# Survey of volume per atom and density in crystals of two elements

This table collects the volume per atom and density of 9 crystals of two elements. The values come from PBE calculations carried out in VASP. Unlike the other columns, the mean atomic mass requires no calculation, only the formula.

```
crystal    structure  volume per atom (Å³)  density (g/cm³)  mean atomic mass (u)
Be2S            I4cm                  14.1             1.97                 16.69
Al3C2           R-3m                  11.5             3.04                 20.99
Al5C3          Im-3m                  12.0             2.95                 21.37
K4Sn           Im-3m                  60.8             1.50                 55.02
TiBr3           R-3m                  33.4             3.58                 71.89
ErCl     zinc blende                  31.1             5.41                101.35
Cr2Tl    cubic Laves                  15.5            11.03                102.79
Ti3Ta5        P4/mmm                  17.9            12.16                131.04
Hf4Br           R-3m                  29.4             8.96                158.77
```

- Where the mean atomic mass is higher, the density is mostly higher too.
- K4Sn and Al3C2 depart from this. K4Sn has the higher mean atomic mass (55.02 u against 20.99 u), yet its density is lower (1.50 g/cm³ against 3.04 g/cm³).
- The lower density of K4Sn follows from the room its atoms occupy, 60.8 Å³ per atom against 11.5 Å³ for Al3C2. This outweighs their greater mass, since density is mean atomic mass divided by volume per atom.
- The mean atomic mass hardly separates ErCl (101.35 u) from Cr2Tl (102.79 u). Their densities, 5.41 g/cm³ and 11.03 g/cm³, differ distinctly.